### Calculated electron affinity and minimum direct gap of films that contain aluminium

Listed are 12 films that contain aluminium together with their electron affinity and minimum direct gap. The values were calculated in VASP 6.6.1 with r2SCAN. All structures used here were previously relaxed with PBE.

| crystal | crystal structure | film | electron affinity (eV) | minimum direct gap (eV) |
|---|---|---|---|---|
| AlInSbP(11-20) | P3m1 | 8.6 Å | 3.83 | 1.5 |
| AlInO3(100) | C2/m | 12.8 Å | 3.96 | 3.1 |
| AlIn4As4P(11-20) | R3m | 4.3 Å | 3.53 | 2.1 |
| ScAlN2(110) | P4/mmm | 4.3 Å | 2.23 | 1.4 |
| NbAlO4(010) | Cmmm | 13.2 Å | 5.36 | 2.1 |
| ScAlO3(100) | C2/m | 10.6 Å | 4.34 | 4.0 |
| YAl2InN4(11-20) | P3m1 | 8.5 Å | 2.85 | 1.7 |
| Li3Al2GaO6(10-10) | P31m | 4.6 Å | 3.51 | 2.8 |
| AlIn2Sb2As(11-20) | P3m1 | 4.5 Å | 3.72 | 1.7 |
| Al2O3(100) | C2/m | 17.4 Å | 2.22 | 5.2 |
| Al3SbAs2(110) | – | 12 Å, Sb at the surface | 4.23 | 1.3 |
| AlGa4As5(11-20) | R3m | 6.1 Å | 4.75 | 0.8 |

The largest minimum direct gap in the table belongs to Al2O3(100) (5.2 eV), the smallest to AlGa4As5(11-20) (0.8 eV). No consistent relation between the minimum direct gap and the electron affinity can be seen in these data. A mean minimum direct gap of 3.4 eV is found for the 5 entries that contain oxygen, compared with 1.5 eV for the rest of the table.